Table of work function and density of states near the Fermi level for films with (110) faces

For 14 films with (110) faces, the work function and density of states near the Fermi level were calculated with LDA using CP2K, and the results are given in the following table. Relaxation of the crystal structures had been carried out beforehand with r2SCAN.

| crystal | crystal structure | film | work function (eV) | DOS within 0.2 eV of the Fermi level (states/eV per atom) |
|---|---|---|---|---|
| TiFe(110) | CsCl type | 16.5 Å | 4.5 | 0.576 |
| Sc5GeTe4(110) | I4/m | 12.9 Å | 3.6 | 0.682 |
| Ti2AlCu(110) | Pmmm | 6.9 Å | 4.5 | 1.173 |
| ScAl2GaP4(110) | P4/mmm | 12.9 Å | 4.9 | 0.356 |
| NiSi(110) | P4/mmm | 9.2 Å | 4.9 | 0.518 |
| VO2(110) | rutile | 12.8 Å | 5.8 | 0.393 |
| Mn2Al(110) | I4/mmm | 9.7 Å | 4.9 | 0.904 |
| InNi(110) | CsCl type | 8.8 Å | 4.7 | 0.598 |
| KHg2(110) | Imma | 8.6 Å | 3.1 | 0.391 |
| TiSiGe(110) | F222 | 4.2 Å | 4.0 | 0.570 |
| Sc5As4Se(110) | I4/m | 18.1 Å | 4.0 | 0.252 |
| ZrAg(110) | P4/nmm | 7.3 Å | 4.4 | 0.953 |
| CoNiSiGe(110) | Pmm2 | 4.4 Å | 5.0 | 0.956 |
| CrAl(110) | P4/nmm | 12.6 Å | 4.6 | 0.696 |

- No crystal in the table exceeded Ti2AlCu(110) in density of states near the Fermi level (1.173 states/eV per atom), and none fell below Sc5As4Se(110) (0.252 states/eV per atom).
- Across these crystals, the density of states near the Fermi level varied without any evident pattern with respect to the work function.
- Splitting the table gave a mean density of states near the Fermi level of 0.430 states/eV per atom for the 3 crystals that contain scandium and of 0.703 states/eV per atom for the others.